Surface energy and mean nearest-neighbour distance of films with (0001) faces

Values of surface energy and mean nearest-neighbour distance are given for 19 films with (0001) faces. All were obtained from PBEsol calculations performed with VASP.

```
crystal        crystal structure    film  surface energy (J/m²)  mean nearest-neighbour distance (Å)
Ru(0001)                     hcp  10.6 Å                   3.08                                 2.58
Si3N4(0001)               P6_3/m   5.8 Å                   2.81                                 1.66
Ti(0001)                  P6/mmm  10.3 Å                   2.67                                 2.67
NbGe2(0001)               P6_222  11.3 Å                   2.02                                 2.62
AlCoO3(0001)                 R-3   4.3 Å                   1.88                                 1.76
Cu(0001)                     hcp  16.5 Å                   1.59                                 2.52
LuAl3(0001)             P6_3/mmc   4.6 Å                   1.33                                 2.75
GaInO3(0001)                 R-3   4.7 Å                   1.29                                 1.99
Ag(0001)                     hcp   7.1 Å                   1.02                                 2.85
Ag3Au(0001)             P6_3/mmc   7.1 Å                   1.02                                 2.86
Mg3Au(0001)             P6_3/mmc   4.2 Å                   0.94                                 2.75
HfCu2P2(0001)              P-3m1  12.1 Å                   0.77                                 2.31
Mo2As2O(0001)               R-3m  12.6 Å                   0.75                                 2.10
Sm(0001)                     hcp   8.9 Å                   0.69                                 3.62
WPb2(0001)                P6_222  10.1 Å                   0.62                                 2.84
CdSnO3(0001)                 R-3  20.0 Å                   0.60                                 2.09
Te(0001)                  P3_221  10.0 Å                   0.49                                 2.80
In(0001)                P6_3/mmc   5.4 Å                   0.44                                 3.30
CO2(0001)                 P3_221   7.7 Å                  -0.72                                 1.33
```

Among the crystals listed, the mean nearest-neighbour distance gives no clear indication of the surface energy. The highest and lowest values of the surface energy are those of Ru(0001) (3.08 J/m²) and CO2(0001) (-0.72 J/m²).